# Surface energy and mean nearest-neighbour distance of films with (11-20) faces, computed values

For 10 films with (11-20) faces, the surface energy and mean nearest-neighbour distance given here were obtained from PET-OMAD-S+D3(BJ) calculations carried out with UPET 0.3.1.

| crystal | crystal structure | film | surface energy (J/m²) | mean nearest-neighbour distance (Å) |
|---|---|---|---|---|
| Ga4InSb5(11-20) | R3m | 4.4 Å | 0.66 | 2.6199 |
| ZnSe(11-20) | wurtzite | 6.0 Å | 0.64 | 2.3793 |
| MgZnHgS3(11-20) | P3m1 | 7.9 Å | 0.63 | 2.3453 |
| Al2GaAs3(11-20) | P3m1 | 6.0 Å | 1.04 | 2.4323 |
| Al2GaP3(11-20) | P3m1 | 7.7 Å | 1.26 | 2.3212 |
| Al2AsP(11-20) | R3m | 4.0 Å | 1.00 | 2.3308 |
| GaAlP2(11-20) | P3m1 | 9.6 Å | 1.16 | 2.3218 |
| ZnTe(11-20) | wurtzite | 6.4 Å | 0.56 | 2.5686 |
| CdPbTeSe(11-20) | P3m1 | 9.2 Å | 0.35 | 2.7048 |
| MgZn2SeS2(11-20) | P3m1 | 7.8 Å | 0.73 | 2.3040 |

Among the entries, Al2GaP3(11-20) has the highest surface energy at 1.26 J/m², while CdPbTeSe(11-20) has the lowest, at 0.35 J/m². The mean nearest-neighbour distance and the surface energy tend to move in opposite directions: where the mean nearest-neighbour distance is larger, the surface energy is mostly lower. This is not without exceptions. Ga4InSb5(11-20), whose mean nearest-neighbour distance of 2.6199 Å is larger than that of MgZnHgS3(11-20) (2.3453 Å), has a surface energy of 0.66 J/m², which is higher than the 0.63 J/m² of MgZnHgS3(11-20). Another case of this kind is found in Al2GaAs3(11-20) and MgZn2SeS2(11-20). At 2.4323 Å, the mean nearest-neighbour distance of Al2GaAs3(11-20) is larger than the 2.3040 Å of MgZn2SeS2(11-20), but the surface energy of Al2GaAs3(11-20), 1.04 J/m², is higher than the 0.73 J/m² of MgZn2SeS2(11-20).